## Effective hole mass and effective electron mass for a set of crystals that contain oxygen

For 11 crystals that contain oxygen, the table gives effective hole mass and effective electron mass. The values come from PBEsol calculations run in VASP. Geometries come from a prior relaxation with PBE. Only the mean atomic mass is not calculated. It is fixed by the formula.

```
crystal,mean atomic mass (u),hole mass (mₑ),electron mass (mₑ)
Si3SnO8 (Pmm2),27.6,1.386,0.331
TaTlO4 (Cmc2_1),74.9,3.625,0.364
HfSiGe2N4O2 (P1),44.0,4.308,0.441
Ca3Zr2O7 (I4/mmm),34.6,1.367,0.534
LaAl2BiO6 (P4/nbm),49.8,1.006,0.605
Li2NbBiO6 (R-3),41.2,2.170,0.740
HfTi2GeO8 (Imm2),39.6,2.059,0.870
B3BiO6 (C2),33.7,1.642,0.949
Y2ZrHgO6 (P2_1/c),56.6,1.541,1.085
ZrHfSi2O8 (Pm),37.8,2.586,1.868
NbBO4 (I4_1/amd),28.0,1.893,5.464
```

Mean atomic mass does not follow effective electron mass in any clear way here.